For 9 crystals that contain aluminium, we worked out the longitudinal speed of sound, minimum optical phonon frequency, maximum zone-centre phonon frequency without LO shift and bulk modulus. The method was PET-OMat-S, and the program was UPET 0.3.1. The table shows the values.

| crystal | longitudinal speed of sound (km/s) | min. optical phonon at Γ (cm⁻¹) | max. phonon at Γ, no LO shift (cm⁻¹) | bulk modulus (GPa) |
|---|---|---|---|---|
| AlIn3Bi2As2 (Cm) | 3.4 | 27.76 | 307 | 39.90 |
| Al5BiSb4 (R3m) | 4.3 | 31.75 | 315 | 46.23 |
| Al6InSb7 (R3m) | 4.3 | 25.05 | 315 | 46.40 |
| Nb3AlCuMo3 (Pmm2) | 5.5 | 69.31 | 330 | 174.73 |
| TiAlCoNi (P4mm) | 6.1 | 157.33 | 363 | 155.47 |
| AlCdSbS (R3m) | 4.2 | 44.26 | 395 | 47.48 |
| AlIn7AsN7 (Pm) | 5.2 | 41.62 | 602 | 106.58 |
| Al3PN2 (Imm2) | 9.2 | 189.75 | 639 | 137.06 |
| ScAl2InN4 (P-42m) | 7.6 | 174.69 | 647 | 154.61 |

The minimum optical phonon frequency is highest for Al3PN2, at 189.75 cm⁻¹. It is lowest for Al6InSb7, at 25.05 cm⁻¹. Crystals with a higher minimum optical phonon frequency mostly have a higher longitudinal speed of sound as well. This is a trend, not a strict rule. An exception is AlCdSbS. Its minimum optical phonon frequency is higher than that of Al5BiSb4, at 44.26 cm⁻¹ against 31.75 cm⁻¹. Its longitudinal speed of sound is lower, though, at 4.2 km/s against 4.3 km/s. The mean minimum optical phonon frequency is 33.69 cm⁻¹ for the 3 crystals that contain antimony. It is 110.08 cm⁻¹ for the other crystals.